# Change in volume per atom and substitution energy of point defects in crystals that contain indium

Listed here are 8 point defects in crystals that contain indium and their change in volume per atom and substitution energy, each value calculated by the unnamed code with PBE.

```
crystal,crystal structure,defect,change in volume (%),substitution energy (eV)
In2CO,P3m1,"H-doped, cell of 36 atoms",0.40,3.70
InAg3O2,R-3m,"Mg-doped, cell of 24 atoms",-2.35,-1.67
GaInSbN,R3m,"Co-doped, cell of 28 atoms",-3.02,-0.12
InCuSe2,I-42d,"Cd-doped, cell of 32 atoms",-0.33,0.19
AlGaInBSb4,Cm,"Si-doped, cell of 32 atoms",-0.02,1.00
GaInAsN,I2_12_12_1,"Al-doped, cell of 32 atoms",-1.94,-1.17
GaInHgTe4,I-4,"Cd-doped, cell of 35 atoms",-0.74,0.58
Sc3InB,Pm-3m,"N-doped, cell of 35 atoms",-2.14,-3.74
```

On the whole, change in volume per atom follows substitution energy: the higher the substitution energy, the larger the change in volume per atom, with exceptions. Co-doped GaInSbN and N-doped Sc3InB go against this: Co-doped GaInSbN has the higher substitution energy (-0.12 eV against -3.74 eV) but the smaller change in volume per atom (-3.02 % against -2.14 %). Of all entries, H-doped In2CO has the largest change in volume per atom, 0.40 %, and Co-doped GaInSbN the smallest change in volume per atom, -3.02 %.

All defects are neutral, with energies referred to atoms exchanged with the pure elements.